## Results for films with (100) faces: electron affinity and ionisation energy

Calculations with HSE06@PBE, performed in GPAW 26.7.0, provide the electron affinity and ionisation energy of the 18 films with (100) faces tabulated below. The underlying structures are those obtained from an earlier relaxation with PBEsol.

<table>
<tr><th>crystal</th><th>crystal structure</th><th>film</th><th>electron affinity (eV)</th><th>ionisation energy (eV)</th></tr>
<tr><td>HfSiO4(100)</td><td>P4/nbm</td><td>5.0 Å</td><td>2.4</td><td>8.753</td></tr>
<tr><td>LaNbSi2O8(100)</td><td>I-4m2</td><td>6.9 Å</td><td>3.8</td><td>8.358</td></tr>
<tr><td>Al2O3(100)</td><td>C2/m</td><td>17.3 Å</td><td>2.1</td><td>8.195</td></tr>
<tr><td>Ga5SbAs4(100)</td><td>Imm2</td><td>8.2 Å</td><td>3.7</td><td>5.196</td></tr>
<tr><td>Zn5Te2S3(100)</td><td>C2</td><td>17.8 Å</td><td>3.9</td><td>5.987</td></tr>
<tr><td>Ga2InAs2P(100)</td><td>Imm2</td><td>8.1 Å</td><td>3.7</td><td>5.371</td></tr>
<tr><td>ZnCd2SeS2(100)</td><td>I-4m2</td><td>4.1 Å</td><td>3.4</td><td>6.229</td></tr>
<tr><td>NaHS(100)</td><td>–</td><td>11 Å, Na at the surface</td><td>1.7</td><td>5.755</td></tr>
<tr><td>MgTaNbO6(100)</td><td>P-42_1m</td><td>9.5 Å</td><td>4.3</td><td>9.216</td></tr>
<tr><td>Rb2S3(100)</td><td>Cmc2_1</td><td>11.0 Å</td><td>2.7</td><td>5.200</td></tr>
<tr><td>In2SeS(100)</td><td>Pmn2_1</td><td>4.0 Å</td><td>3.9</td><td>5.825</td></tr>
<tr><td>LiInO2(100)</td><td>I4_1/amd</td><td>10.8 Å</td><td>3.4</td><td>6.596</td></tr>
<tr><td>Na2MgCl4(100)</td><td>Pbam</td><td>13.7 Å</td><td>2.5</td><td>7.786</td></tr>
<tr><td>PbClF(100)</td><td>P4/nmm</td><td>10.2 Å</td><td>2.6</td><td>7.121</td></tr>
<tr><td>Nb2SeCO2(100)</td><td>P2_1</td><td>16.3 Å</td><td>5.4</td><td>6.711</td></tr>
<tr><td>Mg3ZnSn2O6(100)</td><td>–</td><td>13 Å, Sn at the surface</td><td>3.2</td><td>5.547</td></tr>
<tr><td>SiO2(100)</td><td>Pna2_1</td><td>10.2 Å</td><td>4.0</td><td>8.242</td></tr>
<tr><td>Zn2HgTe2Se(100)</td><td>Imm2</td><td>6.4 Å</td><td>3.6</td><td>5.675</td></tr>
</table>

No clear relation between electron affinity and ionisation energy can be seen in this table. Taken as a group, the 3 crystals that contain niobium have a mean electron affinity of 4.5 eV, against 3.1 eV for the rest of the table.